The table holds ionisation energy, electron affinity and band gap for 14 films with (110) faces. The values come from HSE06@PBE calculations run in GPAW. The crystal structures were relaxed beforehand with PBEsol.

| crystal | crystal structure | film | ionisation energy (eV) | electron affinity (eV) | band gap (eV) |
|---|---|---|---|---|---|
| In2Ge2O7(110) | C2/m | 15.7 Å | 8.79 | 5.4 | 3.4 |
| Sn2SeS3(110) | Imm2 | 15.7 Å | 6.41 | 5.1 | 1.3 |
| HfSnS4(110) | Imma | 10.3 Å | 6.83 | 4.9 | 2.0 |
| BP(110) | – | 10 Å, P at the surface | 6.02 | 4.7 | 1.3 |
| TaGaO4(110) | I4_1/amd | 9.1 Å | 8.82 | 3.7 | 5.1 |
| MgPbSe2(110) | – | 9 Å, Mg at the surface | 5.17 | 3.4 | 1.7 |
| ZnTe(110) | zinc blende | 19.3 Å | 5.60 | 3.1 | 2.5 |
| GaAlN2(110) | P4/mmm | 8.3 Å | 5.10 | 3.0 | 2.1 |
| MgF2(110) | rutile | 6.5 Å | 10.97 | 2.7 | 8.3 |
| K3Sb(110) | Fm-3m | 8.9 Å | 3.12 | 2.5 | 0.6 |
| Ba2AgSb(110) | Heusler | 11.6 Å | 2.88 | 2.4 | 0.4 |
| SrSe(110) | rock salt | 11.0 Å | 4.63 | 2.0 | 2.6 |
| NaF(110) | rock salt | 16.4 Å | 8.07 | 1.1 | 7.0 |
| KF(110) | rock salt | 20.6 Å | 7.43 | 0.7 | 6.7 |

Band gap ranges from 0.4 eV for Ba2AgSb(110) to 8.3 eV for MgF2(110). The tendency is clear but not strict: a higher ionisation energy usually means a larger band gap. An exception: Sn2SeS3(110), with ionisation energy 6.41 eV, has a band gap of 1.3 eV, while SrSe(110), with ionisation energy 4.63 eV, has 2.6 eV. So Sn2SeS3(110) has the higher ionisation energy, but its band gap is smaller. Likewise, BP(110) and GaAlN2(110) do not follow the trend. Of the two, BP(110) has the higher ionisation energy (6.02 eV against 5.10 eV), while its band gap, 1.3 eV, is smaller than the 2.1 eV of GaAlN2(110). The 3 crystals that contain fluorine have a mean band gap of 7.3 eV, the others one of 2.1 eV.